Here we compare 14 crystals that contain rubidium. We calculate their band gaps with WC, using GPAW 26.7.0. Before these calculations, we relax the crystal structures with r2SCAN. We obtain the mean atomic mass from the formula alone, not from the calculations.

| crystal | structure | band gap (eV) | mean atomic mass (u) |
|---|---|---|---|
| RbKH2 | P4/mmm | 2.725 | 31.65 |
| RbNaO2 | Pmmn | 1.844 | 35.11 |
| Rb2TeBrF6 | Fm-3m | 0.000 | 49.24 |
| RbO | Immm | 1.910 | 50.73 |
| Rb2PbSeSO6 | R-3m | 3.026 | 53.20 |
| RbCu4S3 | P4/mmm | 0.000 | 54.48 |
| Rb2SnCl6 | Fm-3m | 2.419 | 55.82 |
| CsRbO2 | Pmmn | 1.871 | 62.59 |
| Rb3BiCl6 | Fm-3m | 3.872 | 67.81 |
| Rb2SnBr6 | Fm-3m | 1.168 | 85.45 |
| RbCdBr3 | cubic perovskite | 0.649 | 87.52 |
| RbCdBr3 | P6_3mc | 2.685 | 87.52 |
| RbCdBr3 | P6_3/mmc | 2.684 | 87.52 |
| Rb2PtI6 | Fm-3m | 0.351 | 125.27 |

Here the mean atomic mass gives no clear guide to the band gap.